# Calculated densities of crystals that contain phosphorus

Calculations with PBE in the unnamed code supply the densities of 12 crystals that contain phosphorus, and these values make up the table below. The mean atomic mass is given for reference. It is determined by the formula rather than by the calculations.

| crystal | mean atomic mass (u) | density (g/cm³) |
|---|---|---|
| Li4BeP2 (P6/mmm) | 14.1 | 1.68 |
| B5P (P3m1) | 14.2 | 2.37 |
| Al2BP3 (P6_3mc) | 26.3 | 2.45 |
| Al4B3P (Pm-3m) | 21.4 | 2.74 |
| Al3P2 (P4/mmm) | 28.6 | 2.79 |
| BeP3 (Cu3Au type) | 25.5 | 3.21 |
| BaCa2P2 (P4/mbm) | 55.9 | 3.42 |
| InP (Pm-3n) | 72.9 | 3.68 |
| PN2 (rutile) | 19.7 | 4.15 |
| In4P (Pm-3m) | 98.1 | 4.81 |
| CdP (WC type) | 71.7 | 6.18 |
| MoP (P4/mmm) | 63.5 | 6.70 |

- The density ranges from 1.68 g/cm³ for Li4BeP2 to 6.70 g/cm³ for MoP.
- On the whole, crystals with a higher mean atomic mass also have a higher density.
- Consider, as a counterexample, Al3P2 and PN2. The mean atomic mass is 28.6 u for Al3P2 and 19.7 u for PN2, whereas the density is 2.79 g/cm³ and 4.15 g/cm³, so the density of Al3P2 is lower despite its higher mean atomic mass.
- One might expect Al3P2, with its heavier atoms, to be the denser of the two. It is not, because each atom takes up more room: 17.0 Å³ as against 7.9 Å³ for PN2. As density equals mean atomic mass divided by volume per atom, this is the whole explanation.
- InP and MoP provide another counterexample. With 72.9 u against 63.5 u, InP has the higher mean atomic mass of the two, but its density, 3.68 g/cm³, is lower than the value of 6.70 g/cm³ for MoP.
- The lower density of InP compared with MoP, despite its heavier atoms, is explained entirely by the space the atoms occupy. For InP the volume per atom is 32.9 Å³, and for MoP it is 15.7 Å³.